## Computed values of outward shift of the neighbours, maximum gap near the Fermi level and defect formation energy for point defects in crystals that contain nitrogen

The table below lists the outward shift of the neighbours, maximum gap near the Fermi level and defect formation energy of 12 point defects in crystals that contain nitrogen, all calculated with PBEsol in the unnamed code.

```
crystal     crystal structure                                                                                        defect  mean outward shift of neighbours (Å)  max. gap near the Fermi level (eV)  defect formation energy (eV)
Si2Ge3SnN8                R3m                                                                  Ge vacancy, cell of 27 atoms                                   0.1                                0.98                         7.427
Sn3N4                    P31c                                                     N vacancy (site 2 of 4), cell of 27 atoms                                  -0.1                                0.93                         1.207
Si3Ge3N8                  P-6                                                           Si-on-Ge antisite, cell of 42 atoms                                  -0.1                                3.22                        -2.466
Mg3BN3                 P4/mmm                                                                   B vacancy, cell of 55 atoms                                   0.3                                0.63                         5.072
ScInN2                   R-3m                 In-on-Sc antisite, +1.6% biaxial strain in the (0001) plane, cell of 28 atoms                                   0.0                                1.77                         4.499
LiGe2N3                Cmc2_1                                                     N vacancy (3-fold site), cell of 35 atoms                                  -0.1                                1.29                         3.103
AlN                  wurtzite                           N vacancy, +1% biaxial strain in the (0001) plane, cell of 35 atoms                                   0.0                                2.67                         3.083
ScAlN2                   Pmmm  N vacancy (next to 2 Al and 4 Sc), +1.6% biaxial strain in the (100) plane, cell of 63 atoms                                   0.1                                0.32                         3.465
Ta3NbN4O4                  Cm                                                     O vacancy (site 4 of 4), cell of 35 atoms                                   0.0                                1.55                         5.738
Sc6InN7                  C2/m                                                     N vacancy (site 4 of 4), cell of 41 atoms                                   0.1                                0.82                         3.653
Sc3AlN4                  R-3m                                                    N vacancy (next to 6 Sc), cell of 31 atoms                                   0.1                                0.27                         3.845
GaAlN2                     Cm                                                    Ga vacancy (site 1 of 3), cell of 35 atoms                                   0.2                                2.16                         7.673
```

The Ga vacancy in GaAlN2 stands out with the highest defect formation energy in the table (7.673 eV), while the lowest defect formation energy belongs to the Si-on-Ge antisite in Si3Ge3N8 (-2.466 eV). As a rule, though not without exceptions, the crystals whose defect formation energy is higher also have a larger outward shift of the neighbours. The O vacancy in Ta3NbN4O4 and the N vacancy in ScAlN2 are an example that does not fit. Although the defect formation energy of the O vacancy in Ta3NbN4O4 is higher (5.738 eV, versus 3.465 eV for the N vacancy in ScAlN2), its outward shift of the neighbours is smaller (0.0 Å, versus 0.1 Å). Another exception is found with the Ge vacancy in Si2Ge3SnN8 and the B vacancy in Mg3BN3. The Ge vacancy in Si2Ge3SnN8 has the higher defect formation energy of the two (7.427 eV against 5.072 eV), yet its outward shift of the neighbours is smaller than that of the B vacancy in Mg3BN3 (0.1 Å against 0.3 Å).

The defect energies in this report are for neutral defects, with atoms exchanged with the pure elements.